Calculated maximum gap near the Fermi level, substitution energy and maximum atomic spin moment are given here for 7 indium-doped crystals. The method is r2SCAN, and the program is VASP.

```
crystal	crystal structure	defect	max. gap near the Fermi level (eV)	substitution energy (eV)	max. spin moment of an atom (μB)
CaV2O5	Pmmn	In-doped, cell of 32 atoms	0.8	3.500	1.0
BaNi2As2O8	R-3	In-doped, cell of 52 atoms	2.4	0.796	1.7
GeS2	Fdd2	In-doped, cell of 36 atoms	2.7	0.741	0.1
Si3Ge3N8	R3	In-doped, cell of 28 atoms	2.8	2.576	0.4
Ba2ZrTiO6	Pmm2	In-doped, cell of 40 atoms	3.2	6.581	0.1
La2MgGeO6	R-3	In-doped, cell of 40 atoms	4.8	3.606	0.1
MgSiO3	R-3	In-doped, cell of 40 atoms	5.6	6.892	0.1
```

The substitution energy is highest for In-doped MgSiO3 (6.892 eV). It is lowest for In-doped GeS2 (0.741 eV). A larger maximum gap near the Fermi level mostly goes with a higher substitution energy. This is a tendency, not a strict rule.

One exception is In-doped GeS2. Its maximum gap near the Fermi level of 2.7 eV exceeds the 0.8 eV of In-doped CaV2O5. Its substitution energy, 0.741 eV, is nevertheless lower than the 3.500 eV of In-doped CaV2O5. The 3 crystals that contain germanium have a mean substitution energy of 2.308 eV. For the others the mean is 4.442 eV. The energies are for neutral defects. Exchange of atoms is with the pure elements.